For 10 point defects in crystals that contain calcium, I give the density of states near the Fermi level, defect formation energy and maximum shift of a host atom below. These are calculated values, obtained with PBEsol as implemented in VASP.

| crystal | crystal structure | defect | DOS within 0.4 eV of the Fermi level (states/eV per atom) | defect formation energy (eV) | max. shift of a host atom (Å) |
|---|---|---|---|---|---|
| CaCd3 | Cu3Au type | Cd interstitial, cell of 33 atoms | 0.50 | -1.26 | 0.738 |
| CaCo2As2 | I4/mmm | As-on-Co antisite, cell of 25 atoms | 0.65 | 2.46 | 0.595 |
| CaSi2 | R-3m | Si vacancy (site 1 of 2), cell of 23 atoms | 0.26 | 0.16 | 0.465 |
| Sr2CaTa3O9 | P4/mmm | Ta vacancy (site 1 of 2), cell of 29 atoms | 0.07 | 1.42 | 0.377 |
| BaCaSb4 | Pm | Ca-on-Sb antisite (site 1 of 4), cell of 24 atoms | 0.34 | -0.06 | 0.295 |
| CaScPt4 | F-43m | Sc-on-Ca antisite, cell of 24 atoms | 0.67 | -0.40 | 0.289 |
| CaNi2P2 | I4/mmm | Ca-on-Ni antisite, cell of 25 atoms | 0.38 | 2.61 | 0.254 |
| CaMnSi | P4/nmm | Ca vacancy, cell of 23 atoms | 0.78 | 2.62 | 0.188 |
| Ca2Cu6P5 | I4/mmm | P vacancy (site 1 of 3), cell of 25 atoms | 0.24 | 1.67 | 0.175 |
| CaCuP | P6_3/mmc | Cu-on-P antisite, cell of 24 atoms | 0.24 | 3.19 | 0.105 |

In this table, the density of states near the Fermi level and the maximum shift of a host atom show no clear relation. For density of states near the Fermi level, the range runs from 0.07 states/eV per atom for the Ta vacancy in Sr2CaTa3O9 up to 0.78 states/eV per atom for the Ca vacancy in CaMnSi. The defects are neutral, and their energies are for atoms exchanged with the pure elements.